# The change in volume per atom and distance to the site's neighbours of phosphorus-doped crystals that contain selenium

In this example, VASP 6.6.1 and PBE+D3(BJ) were used to calculate the change in volume per atom and distance to the site's neighbours for 13 phosphorus-doped crystals that contain selenium, and the results are collected in the table below.

```
crystal	crystal structure	defect	change in volume (%)	mean distance to neighbours (Å)
Sb2As2Te3Se3	R3m	P-doped, cell of 30 atoms	-1.452	2.752
In4Te2SeS	P3m1	P-doped, −1% biaxial strain in the (0001) plane, cell of 32 atoms	-1.891	2.519
GaInSe2	R3m	P-doped, cell of 28 atoms	-1.649	2.498
Ga3InTeSe3	P3m1	P-doped, cell of 32 atoms	-1.361	2.493
HfTiSe2S2	Pm	P-doped, cell of 24 atoms	-1.401	2.488
PdPtSe4	P2/m	P-doped, cell of 24 atoms	-1.456	2.461
GeSeS	P3m1	P-doped, cell of 27 atoms	-3.307	2.460
TaWSe4	P-6m2	P-doped, +0.5% biaxial strain in the (0001) plane, cell of 24 atoms	-2.112	2.427
TaMoSe2S2	P3m1	P-doped, −1.5% biaxial strain in the (0001) plane, cell of 24 atoms	-1.178	2.407
W3MoTe2Se6	Pmm2	P-doped, cell of 24 atoms	-1.215	2.405
GaIn3Se3S	P3m1	P-doped, −1.5% biaxial strain in the (0001) plane, cell of 32 atoms	-1.835	2.353
Ga4TeSe3	P3m1	P-doped, cell of 32 atoms	-1.825	2.345
Se	P3_121	P-doped, cell of 27 atoms	-2.739	2.322
```

It is worth checking whether distance to the site's neighbours and change in volume per atom are related. For these crystals, no clear link can be seen.